The table gives calculated Fermi velocity, elastic constant C12 and longitudinal speed of sound for 9 crystals that contain nickel. The calculations were done in VASP 6.6.1 at the PBEsol level.

| crystal | structure | mean Fermi velocity (×10⁵ m/s) | C12 (GPa) | longitudinal speed of sound (km/s) |
|---|---|---|---|---|
| BeFeNiSi | F-43m | 2.970 | 183.23 | 7.696 |
| Ni2Pd | CdI2 type | 2.545 | 154.49 | 5.620 |
| TaNi3 | I4/mmm | 4.415 | 218.57 | 5.550 |
| NiPd | P-3m1 | 2.055 | 165.09 | 5.157 |
| MgNi2Sb | Heusler | 6.324 | 112.45 | 4.973 |
| TaNbNi2 | P4/mmm | 3.909 | 154.71 | 4.958 |
| Cd3Ni | Cu3Au type | 8.438 | 87.96 | 3.823 |
| YbNiSb | half-Heusler | 3.122 | 35.00 | 3.718 |
| NiHg3 | Cu3Au type | 6.971 | 92.40 | 2.828 |

- The elastic constant C12 ranges from 35.00 GPa for YbNiSb up to 218.57 GPa for TaNi3.
- In general, the longitudinal speed of sound and the elastic constant C12 go up together, although not in every case.
- This does not hold for Ni2Pd and NiPd, though: the longitudinal speed of sound of Ni2Pd is higher (5.620 km/s compared with 5.157 km/s), yet its elastic constant C12 is lower than that of NiPd (154.49 GPa compared with 165.09 GPa).